# Table of electron affinity, ionisation energy and minimum direct gap for films that contain hafnium

The table lists electron affinity, ionisation energy and minimum direct gap for 11 films that contain hafnium, all calculated with PBE in Quantum ESPRESSO.

```
crystal,crystal structure,film,electron affinity (eV),ionisation energy (eV),minimum direct gap (eV)
SrHfCO(11-20),R3m,3.4 Å,2.26,2.8,0.727
MgHfN2(110),I-42d,8.6 Å,2.69,3.9,1.278
MgHf2O5(001),Cmcm,15.7 Å,1.80,5.4,3.874
Hf2S3O(001),P2_1,6.6 Å,4.25,5.9,1.686
HfSiO4(001),P2_1/c,5.0 Å,2.76,6.1,3.325
ZrHfO4(110),I4_1/a,3.6 Å,2.46,6.2,3.817
HfPbS3(010),Pnma,7.6 Å,4.33,6.3,1.956
HfO2(100),–,"10 Å, O at the surface",2.76,7.0,4.231
HfTiO4(100),P2_1,4.9 Å,4.60,7.4,2.816
ZrHf3O8(010),Immm,6.9 Å,3.33,7.4,4.064
HfGeO4(100),Cmmm,16.5 Å,6.80,7.8,0.954
```

A tendency showed between electron affinity and ionisation energy: the two mostly rose together. Against this tendency, Hf2S3O(001) had a larger electron affinity than HfO2(100) (4.25 eV and 2.76 eV) but a lower ionisation energy (5.9 eV and 7.0 eV). At the top of the range in ionisation energy stood HfGeO4(100) with 7.8 eV, and at the bottom SrHfCO(11-20) with 2.8 eV.